This table contains calculated distance to the site's neighbours, maximum atomic spin moment and change in volume per atom for 10 point defects in crystals that contain antimony. Method: r2SCAN. Program: unnamed code.

\begin{tabular}{lrrrrr}
\hline
crystal & crystal structure & defect & mean distance to neighbours (Å) & max. spin moment of an atom (μB) & change in volume (\%) \\
\hline
K2TaSbO6 & P4/mmm & 16.7\% N & 2.04 & 0.7 & 2.7 \\
CuSbS2 & Pnma & V-doped, cell of 32 atoms & 2.35 & 2.0 & 0.2 \\
GdSb & rock salt & 25\% Mg & 3.14 & 7.3 & 1.0 \\
InSb & zinc blende & 12.5\% Gd & 2.97 & 7.1 & 3.2 \\
GaSb & zinc blende & 3.7\% Ta & 2.72 & 1.2 & 0.6 \\
CaSb2O6 & P-31m & Ge-doped, cell of 72 atoms & 1.91 & 0.1 & -0.7 \\
ScSbO4 & I-4 & Cd-doped, cell of 48 atoms & 2.12 & 0.2 & -3.0 \\
MgSb2O6 & P4\_2/mnm & N-doped, cell of 36 atoms & 2.06 & 0.7 & 0.8 \\
K5CuSb2 & R-3m & 25\% Pb, +1.2\% biaxial strain in the (0001) plane & 2.96 & 0.2 & 1.0 \\
NaFe4Sb12 & Im-3 & 25\% Ni & 2.59 & 0.7 & -1.3 \\
\hline
\end{tabular}

The largest maximum atomic spin moment in the table belongs to GdSb with 25% Mg (7.3 μB), the smallest maximum atomic spin moment to Ge-doped CaSb2O6 (0.1 μB). The table shows a tendency for the distance to the site's neighbours to be larger in crystals whose maximum atomic spin moment is larger.

An exception is V-doped CuSbS2: its maximum atomic spin moment is larger than that of K5CuSb2 with 25% Pb (2.0 μB against 0.2 μB), but its distance to the site's neighbours is smaller (2.35 Å against 2.96 Å). The 4 crystals that contain oxygen have a mean maximum atomic spin moment of 0.4 μB, the remaining ones a mean of 3.1 μB.